In this experiment the formation energy, mean nearest-neighbour distance and density of 21 crystals that contain nickel were computed with LDA, and SIESTA was used for all runs. The table collects the results.

```json
[
  {"crystal": "NiCuSn (P3m1)", "formation energy (eV/atom)": 0.34, "mean nearest-neighbour distance (Å)": 2.4657, "density (g/cm³)": 9.0},
  {"crystal": "AlNiCu (half-Heusler)", "formation energy (eV/atom)": 0.09, "mean nearest-neighbour distance (Å)": 2.3554, "density (g/cm³)": 6.2},
  {"crystal": "Ta3Al4Ni2 (C222)", "formation energy (eV/atom)": -0.03, "mean nearest-neighbour distance (Å)": 2.5227, "density (g/cm³)": 9.7},
  {"crystal": "V13Ni3 (P4/mmm)", "formation energy (eV/atom)": -0.08, "mean nearest-neighbour distance (Å)": 2.5036, "density (g/cm³)": 7.2},
  {"crystal": "Ni2Ru5Si2Ge2 (P3m1)", "formation energy (eV/atom)": -0.20, "mean nearest-neighbour distance (Å)": 2.4396, "density (g/cm³)": 9.5},
  {"crystal": "NiAgPCl (R3m)", "formation energy (eV/atom)": -0.28, "mean nearest-neighbour distance (Å)": 2.3045, "density (g/cm³)": 6.1},
  {"crystal": "NiPd2Si6 (Immm)", "formation energy (eV/atom)": -0.32, "mean nearest-neighbour distance (Å)": 2.3664, "density (g/cm³)": 5.5},
  {"crystal": "Ni2PdRuGe4 (Pm)", "formation energy (eV/atom)": -0.33, "mean nearest-neighbour distance (Å)": 2.3762, "density (g/cm³)": 9.1},
  {"crystal": "ZrAlInNi2 (Cmmm)", "formation energy (eV/atom)": -0.38, "mean nearest-neighbour distance (Å)": 2.5532, "density (g/cm³)": 7.6},
  {"crystal": "NiPtGe2 (P2_1/m)", "formation energy (eV/atom)": -0.40, "mean nearest-neighbour distance (Å)": 2.3808, "density (g/cm³)": 11.4},
  {"crystal": "CoNiOsSi6 (Imm2)", "formation energy (eV/atom)": -0.41, "mean nearest-neighbour distance (Å)": 2.3125, "density (g/cm³)": 6.6},
  {"crystal": "Al5Ni4Cu (P-6m2)", "formation energy (eV/atom)": -0.43, "mean nearest-neighbour distance (Å)": 2.4419, "density (g/cm³)": 6.0},
  {"crystal": "NiPdIr2Si2Ge2 (Pm)", "formation energy (eV/atom)": -0.46, "mean nearest-neighbour distance (Å)": 2.3844, "density (g/cm³)": 11.0},
  {"crystal": "Ni3RuSi3Ge (Pm)", "formation energy (eV/atom)": -0.54, "mean nearest-neighbour distance (Å)": 2.3067, "density (g/cm³)": 7.3},
  {"crystal": "Co2NiPdSi3Ge (Pm)", "formation energy (eV/atom)": -0.56, "mean nearest-neighbour distance (Å)": 2.2809, "density (g/cm³)": 7.4},
  {"crystal": "ZnNiS4 (P2_1/c)", "formation energy (eV/atom)": -0.58, "mean nearest-neighbour distance (Å)": 2.1785, "density (g/cm³)": 4.6},
  {"crystal": "CoNiPd2Si4 (Pm)", "formation energy (eV/atom)": -0.58, "mean nearest-neighbour distance (Å)": 2.3036, "density (g/cm³)": 7.1},
  {"crystal": "Ni3IrSi4 (Pm)", "formation energy (eV/atom)": -0.65, "mean nearest-neighbour distance (Å)": 2.2849, "density (g/cm³)": 8.2},
  {"crystal": "LiNiP (Pnma)", "formation energy (eV/atom)": -0.73, "mean nearest-neighbour distance (Å)": 2.3165, "density (g/cm³)": 4.5},
  {"crystal": "NiO2 (I4_1/amd)", "formation energy (eV/atom)": -0.88, "mean nearest-neighbour distance (Å)": 1.8202, "density (g/cm³)": 5.2},
  {"crystal": "Li4Mn3NiO8 (R-3m)", "formation energy (eV/atom)": -2.07, "mean nearest-neighbour distance (Å)": 1.9587, "density (g/cm³)": 5.0}
]
```

The formation energy and the mean nearest-neighbour distance move mostly in the same direction: a higher formation energy usually goes with a larger mean nearest-neighbour distance. Compare AlNiCu with ZrAlInNi2: although AlNiCu has the higher formation energy, 0.09 eV/atom as opposed to −0.38 eV/atom, its mean nearest-neighbour distance (2.3554 Å) is smaller than that of ZrAlInNi2 (2.5532 Å).

The tendency is broken by NiAgPCl and NiPdIr2Si2Ge2 as well. Here the higher formation energy belongs to NiAgPCl, −0.28 eV/atom as opposed to −0.46 eV/atom, whereas the mean nearest-neighbour distance is smaller for NiAgPCl (2.3045 Å) than for NiPdIr2Si2Ge2 (2.3844 Å). The mean nearest-neighbour distance spans from 1.8202 Å for NiO2 to 2.5532 Å for ZrAlInNi2.

It should be kept in mind that some of these crystals exist only on paper, and calculations like these do not show whether they can be made.